## Calculated Young's modulus, transverse speed of sound, effective hole mass and longitudinal speed of sound for crystals of three elements

We calculate the Young's modulus, transverse speed of sound, effective hole mass and longitudinal speed of sound of 10 crystals of three elements with LDA, running SIESTA, and collect the results in this table.

| crystal | Young's modulus (GPa) | transverse speed of sound (km/s) | hole mass (mₑ) | longitudinal speed of sound (km/s) |
|---|---|---|---|---|
| ScNbO4 (Cmmm) | 245.8 | 4.39 | 1.950 | 8.4 |
| B2PN (P-4m2) | 508.5 | 8.27 | 0.255 | 12.8 |
| Cu4BrCl3 (P-43m) | 27.6 | 1.41 | 0.742 | 4.1 |
| Tl4SnS4 (P-43m) | 19.1 | 0.97 | 0.356 | 2.6 |
| Zn3TeS2 (P3m1) | 76.6 | 2.37 | 0.234 | 4.8 |
| ZrPtGe (half-Heusler) | 174.5 | 2.50 | 0.411 | 5.0 |
| HfGeO4 (Cmmm) | 294.4 | 3.75 | 1.613 | 6.9 |
| MgZnSe2 (P3m1) | 49.1 | 2.05 | 0.357 | 4.4 |
| SrPbSe2 (R-3m) | 75.3 | 2.13 | 0.283 | 3.8 |
| Cu4ICl3 (P-43m) | 31.4 | 1.48 | 0.692 | 3.9 |

The effective hole mass ranges from 0.234 mₑ for Zn3TeS2 to 1.950 mₑ for ScNbO4. Knowing the longitudinal speed of sound of a crystal here tells little about its effective hole mass.